r2SCAN calculations in GPAW 26.7.0 give the formation energies shown below for 18 crystals that contain lead. Mean atomic masses come directly from the formulas, not from the calculations.

| crystal | mean atomic mass (u) | formation energy (eV/atom) |
|---|---|---|
| Ca2PbO4 (Pbam) | 50 | -2.3649 |
| Ti2SnPbO6 (P4/mmm) | 52 | -2.4130 |
| Si4GePb2C5 (Cm) | 55 | 0.4811 |
| Si4Ge3SnPbC3 (Cm) | 58 | 0.4654 |
| TaAlPb2O6 (Fm-3m) | 72 | -2.4110 |
| Cu2PbO2 (I4_1/amd) | 73 | -0.6721 |
| Si3Ge5SnPb (Cm) | 77 | 0.1021 |
| Si2Ge3Pb (Pmn2_1) | 80 | 0.1362 |
| Mn4Co8Pb3Sb (Pm-3m) | 90 | 0.0741 |
| Si4Ge4SnPb3 (Cm) | 95 | 0.2005 |
| Cu3Pb (R-3m) | 99 | 0.1370 |
| Si3Sn2Pb3 (Cm) | 118 | 0.3059 |
| Pb2SeS (C2/m) | 131 | -0.6741 |
| SnPbTeSe (P4/nmm) | 133 | -0.4524 |
| AgSnPb (Fmmm) | 145 | 0.0818 |
| Cd2Pb3Te5 (C2/m) | 148 | -0.4451 |
| HgPb2Te3 (Immm) | 166 | -0.3276 |
| Au12Pb3Sb (Fmm2) | 194 | -0.0092 |

The formation energy and the mean atomic mass show no clear relation in this table.